Calculated surface energy and minimum direct gap of films that contain cadmium

The 10 films that contain cadmium below are listed with their surface energy and minimum direct gap, computed by LDA in SIESTA.

| crystal | crystal structure | film | surface energy (J/m²) | minimum direct gap (eV) |
|---|---|---|---|---|
| SrCdF4(11-20) | R-3m | 4.0 Å | 0.7 | 4.7 |
| Cd3Br4F2(100) | I4/mmm | 7.9 Å | 0.2 | 2.4 |
| Cd2SeS(100) | Pmn2_1 | 8.3 Å | 0.5 | 1.9 |
| Cd2TeSe(100) | Pmn2_1 | 6.7 Å | 0.4 | 1.6 |
| CdS(110) | zinc blende | 18.5 Å | 0.6 | 1.5 |
| CdHgSeS(11-20) | P3m1 | 8.5 Å | 0.4 | 1.4 |
| CdHgS2(11-20) | R3m | 8.3 Å | 0.5 | 1.3 |
| CdSe(110) | zinc blende | 10.8 Å | 0.5 | 1.3 |
| Zn2CdHg3Te6(010) | Cm | 20.1 Å | 0.3 | 0.8 |
| Cd2SnO4(010) | Pbam | 14.9 Å | 1.3 | 0.6 |

No crystal in the table exceeds Cd2SnO4(010) in surface energy (1.3 J/m²), and none falls below Cd3Br4F2(100) (0.2 J/m²). Within this set, the minimum direct gap gives no useful indication of the surface energy.